Crystals of space group Cmcm compared by formation energy, volume per atom and electron mean free path at 300 K

For 9 crystals of space group Cmcm, the formation energy, volume per atom and electron mean free path at 300 K below were calculated with PBEsol in the unnamed code.

```
crystal  formation energy (eV/atom)  volume per atom (Å³)  electron mean free path at 300 K (nm)
Nb3Mo                       -0.0605                16.837                                   4.93
V3Mo                        -0.0727                13.487                                   3.14
Ta3Mo                       -0.0785                16.994                                   4.88
V3Ru                        -0.2961                12.910                                  11.44
Pt2W                        -0.3675                15.011                                   9.52
NbV2C                       -0.4185                11.591                                   7.93
NbB                         -0.8482                11.221                                  17.04
YGe                         -0.9764                22.014                                   8.09
ZrSi                        -1.0284                17.243                                  20.36
```

The electron mean free path at 300 K ranges from 3.14 nm for V3Mo to 20.36 nm for ZrSi. Crystals with a longer electron mean free path at 300 K mostly have a lower formation energy. One exception: V3Ru has a longer electron mean free path at 300 K than NbV2C (11.44 nm against 7.93 nm), while its formation energy is higher (-0.2961 eV/atom against -0.4185 eV/atom). Averaged over the 3 crystals that contain molybdenum, the electron mean free path at 300 K is 4.32 nm. The remaining crystals average 12.40 nm.